Reading a table of work function and surface energy for films that contain tin

Each row of the table is one of 10 films that contain tin, and the columns give the work function and surface energy. These values were obtained by calculation with PBE in CP2K 2026.2.

| crystal | crystal structure | film | work function (eV) | surface energy (J/m²) |
|---|---|---|---|---|
| PdSn2Pb2(100) | P2/c | 6.0 Å | 3.993 | 0.2 |
| InSn(010) | Cmme | 9.3 Å | 3.998 | 0.3 |
| AgSnSe2(11-20) | R-3m | 6.1 Å | 4.688 | 0.4 |
| InAuSn(110) | I4mm | 4.7 Å | 4.332 | 0.4 |
| CuAuSnBi(11-20) | P3m1 | 4.4 Å | 4.307 | 0.5 |
| CuAuSn2(11-20) | P-3m1 | 4.3 Å | 4.413 | 0.6 |
| Si2Ge2SnC(010) | Cm | 5.5 Å | 4.334 | 0.8 |
| Si5SnC2(010) | Cm | 8.9 Å | 4.712 | 1.1 |
| PtSi2SnC2(010) | Imm2 | 9.7 Å | 4.919 | 1.4 |
| SiSnC2(10-10) | P6_3mc | 14.5 Å | 5.123 | 1.6 |

Of all the crystals listed, SiSnC2(10-10) has the highest surface energy and PdSn2Pb2(100) the lowest surface energy, with 1.6 J/m² and 0.2 J/m². There is a tendency here, though not a strict law. A higher surface energy generally goes with a larger work function. The trend breaks for Si2Ge2SnC(010) and AgSnSe2(11-20): Si2Ge2SnC(010) has a higher surface energy (0.8 J/m², against 0.4 J/m² for AgSnSe2(11-20)), but the work function of Si2Ge2SnC(010) is smaller, at 4.334 eV against 4.688 eV. The 4 crystals that contain carbon have a mean surface energy of 1.2 J/m². For the others the mean is 0.4 J/m².